Crystals that contain zinc: maximum zone-centre phonon frequency without LO shift, longitudinal speed of sound and shear modulus

The table lists the maximum zone-centre phonon frequency without LO shift, longitudinal speed of sound and shear modulus of 8 crystals that contain zinc, calculated with SevenNet-l3i5 in SevenNet.

| crystal | max. phonon at Γ, no LO shift (cm⁻¹) | longitudinal speed of sound (km/s) | shear modulus (GPa) |
|---|---|---|---|
| Mg5Zn2O7 (R-3m) | 607 | 7.624 | 79.6 |
| MgZnF4 (P-42_1m) | 489 | 6.173 | 41.0 |
| Zn3CdO4 (Cm) | 508 | 5.283 | 31.3 |
| Na2MnZnO4 (P-6m2) | 447 | 5.001 | 22.4 |
| Zn2CdSnO4 (P1) | 473 | 4.501 | 23.3 |
| BaZn4Si3 (P4/mmm) | 307 | 4.112 | 22.0 |
| ZnCd5Se5S (Pm) | 248 | 3.600 | 15.2 |
| Zn3Cd2Te3Se2 (Cm) | 192 | 3.507 | 16.8 |

Of all the crystals listed, Mg5Zn2O7 has the highest shear modulus (79.6 GPa) and ZnCd5Se5S the lowest (15.2 GPa). On the whole, the shear modulus is higher where the maximum zone-centre phonon frequency without LO shift is higher.

Compare Zn3CdO4 with MgZnF4. The maximum zone-centre phonon frequency without LO shift of Zn3CdO4 is higher (508 cm⁻¹ against 489 cm⁻¹), while its shear modulus is lower (31.3 GPa against 41.0 GPa). Splitting the table, the 4 crystals that contain cadmium give a mean shear modulus of 21.6 GPa and the remaining ones 41.2 GPa.